**Crystals that contain tellurium compared by mean nearest-neighbour distance and effective electron mass**

Here we look at 12 crystals that contain tellurium. For each one, the table gives the mean nearest-neighbour distance and effective electron mass, calculated with r2SCAN using the unnamed plane-wave code. Calculations of this kind say nothing about whether each of these crystals can be made, and some of them exist only on paper.

```
crystal       structure  mean nearest-neighbour distance (Å)  electron mass (mₑ)
GaCuTeS              Cc                                2.373                0.12
Zn5Te2Se3           R3m                                2.489                0.12
Al3AgAsPTe2  I2_12_12_1                                2.515                0.39
Mg5TeSe3S          Imm2                                2.571                0.25
CdCuAgSiTe4         I-4                                2.620                0.08
MgZn2HgTe4        P-4m2                                2.702                0.11
ZnCdTe2           P-4m2                                2.708                0.10
ZnCd2Te3         Cmc2_1                                2.712                0.10
Lu4GeSnTe2          I-4                                2.802                0.95
BaZrAg2Te4         Cmm2                                2.838                0.60
NaCuTe           P4/nmm                                2.852                0.14
Pb8Te4SeS3         R-3m                                3.086                0.16
```

The largest effective electron mass belongs to Lu4GeSnTe2 (0.95 mₑ), and the smallest to CdCuAgSiTe4 (0.08 mₑ). If you compare the mean nearest-neighbour distance with the effective electron mass, no clear pattern shows up in this table.